The maximum zone-centre phonon frequency without LO shift, lattice parameter a and band gap of crystals of space group R3m that contain selenium

Below you will find 8 crystals of space group R3m that contain selenium. Their maximum zone-centre phonon frequency without LO shift, lattice parameter a and band gap were calculated with r2SCAN+rVV10, and the unnamed code was the program used. Only the mean atomic mass is not calculated here. It is simply derived from the formula of each crystal.

```
crystal   max. phonon at Γ, no LO shift (cm⁻¹)  mean atomic mass (u)   a (Å)  band gap (eV)
WSe2                                       308                113.93  3.3021          1.159
MoSe2                                      352                 84.63  3.3082          1.002
Sc2GeSe4                                   299                 68.35  3.8104          0.182
Ga2TeSe                                    295                 86.50  3.9221          0.860
GeBi2Se4                                   204                115.21  4.0565          0.289
Pb2TeSe                                    163                155.24  4.2556          0.698
Cd2TeSe                                    178                107.85  4.4621          0.624
Hg2TeSe                                    164                151.94  4.4847          0.000
```

Next, compare maximum zone-centre phonon frequency without LO shift and lattice parameter a. In this table, a higher maximum zone-centre phonon frequency without LO shift usually goes along with a smaller lattice parameter a. Exceptions do occur, such as MoSe2 compared with WSe2. With 352 cm⁻¹ against 308 cm⁻¹, MoSe2 has the higher maximum zone-centre phonon frequency without LO shift, but its lattice parameter a (3.3082 Å) is larger than that of WSe2 (3.3021 Å). The 4 crystals that contain tellurium have a mean maximum zone-centre phonon frequency without LO shift of 200 cm⁻¹. For the others, the mean is 291 cm⁻¹. A quick scan shows that the maximum zone-centre phonon frequency without LO shift ranges from 163 cm⁻¹ for Pb2TeSe up to 352 cm⁻¹ for MoSe2.